The following 11 crystals that contain ytterbium were calculated with PBEsol in VASP. The table gives their band gap, maximum zone-centre phonon frequency without LO shift and density.

```
crystal,structure,band gap (eV),"max. phonon at Γ, no LO shift (cm⁻¹)",density (g/cm³)
Yb2Ti2O7,Fd-3m,2.60,790.86,7.48
YbH2,Pnma,2.54,1233.32,9.06
NaYbS2,R-3m,2.18,283.34,5.08
NaYbSe2,R-3m,1.76,187.18,6.09
YbTe,rock salt,1.15,112.08,8.27
NaYbTe2,R-3m,1.06,159.92,6.28
YbMg2Sb2,P-3m1,0.55,242.67,5.63
YbSi,Cmcm,0.00,394.91,7.48
YbPd2Pb2,I4/mmm,0.00,169.57,10.97
YbC6,P6_3/mmc,0.00,1482.55,5.82
CaYb,Pmmn,0.00,171.55,4.55
```

Moving down the group in NaYbS2 2.18 eV, NaYbSe2 1.76 eV, NaYbTe2 1.06 eV, the band gap drops steadily. The data give no clear connection between maximum zone-centre phonon frequency without LO shift and band gap.